Table of band gaps for crystals that contain tin

We look at 9 crystals that contain tin in this table. The band gaps were calculated with B3LYP, using VASP. The geometry of each crystal was relaxed earlier, using rev-vdW-DF2. The column for mean atomic mass needs no calculation. The formula gives it directly.

| crystal | structure | mean atomic mass (u) | band gap (eV) |
|---|---|---|---|
| ZnSnO2 | P4mm | 54.0 | 2.90 |
| ZnSnS2 | R-3m | 62.1 | 2.03 |
| ZnSnO2 | C2/m | 54.0 | 1.83 |
| SnSe | Pnma | 98.8 | 1.59 |
| CdSnS2 | P-6m2 | 73.8 | 1.39 |
| GeSnSe2 | Pmn2_1 | 87.3 | 1.36 |
| GeSnTeSe | Pm | 99.5 | 1.12 |
| HgSnS2 | P-6m2 | 95.9 | 1.10 |
| SnPb4Se4S | I4mm | 129.5 | 0.90 |

Of all crystals here, ZnSnO2 (P4mm) has the largest band gap: 2.90 eV. SnPb4Se4S has the smallest band gap: 0.90 eV. The mean atomic mass and the band gap mostly move in opposite directions here. Where the mean atomic mass is higher, the band gap is usually smaller. SnSe and GeSnSe2 break the pattern. SnSe has the higher mean atomic mass, at 98.8 u against 87.3 u. Its band gap, 1.59 eV, is larger than the 1.36 eV of GeSnSe2. The mean band gap is 2.25 eV for the 3 crystals that contain zinc. It is 1.24 eV for all the others.